## Table of band gap, density and volume per atom for crystals with the cubic perovskite structure that contain oxygen

Entries: 9 crystals with the cubic perovskite structure that contain oxygen. For each, band gap, density and volume per atom as calculated with PW91 (Quantum ESPRESSO 7.5).

```
crystal  band gap (eV)  density (g/cm³)  volume per atom (Å³)
KBiO3              0.0            6.308                15.589
BaZrO3             3.2            6.078                15.111
BaTiO3             1.8            5.971                12.970
KTaO3              2.2            6.881                12.937
NaNbO3             1.7            4.333                12.561
NaTaO3             2.4            6.702                12.485
PbTiO3             1.7            8.084                12.450
LiTaO3             2.4            6.366                12.306
NaMoO3             0.0            4.695                11.809
```

The table gives no clear link between volume per atom and band gap. Of all entries, KBiO3 has the largest volume per atom and NaMoO3 the smallest (15.589 Å³ and 11.809 Å³).